The table lists 13 crystals that contain germanium with their minimum direct gap and volume per atom. We calculated these values with TM, using VASP.

| crystal | structure | minimum direct gap (eV) | volume per atom (Å³) |
|---|---|---|---|
| GeS2 | I-42d | 2.950 | 22.858 |
| ZnGeAs2 | I-42d | 0.562 | 22.219 |
| SiGe3 | P3m1 | 0.230 | 21.537 |
| ZnGeP2 | I-42d | 1.279 | 19.630 |
| GeO2 | P3_121 | 3.561 | 13.135 |
| In2Ge2O7 | C2/m | 2.117 | 13.089 |
| GeSnO3 | cubic perovskite | 2.419 | 13.050 |
| Ge2Bi2O7 | Fd-3m | 3.132 | 12.079 |
| Hf3GeO8 | Immm | 2.350 | 11.739 |
| La2MgGeO6 | R-3 | 4.476 | 11.717 |
| SiGe2SnO8 | Immm | 2.112 | 9.803 |
| GeO2 | Pbcn | 2.098 | 9.266 |
| GeSiO3 | cubic perovskite | 2.401 | 9.161 |

At 4.476 eV, La2MgGeO6 shows the largest minimum direct gap of the set. SiGe3 shows the smallest, with 0.230 eV. In this set, the volume per atom does not follow the minimum direct gap in any clear way. The 9 crystals that contain oxygen have a mean minimum direct gap of 2.741 eV. The remaining crystals average 1.255 eV.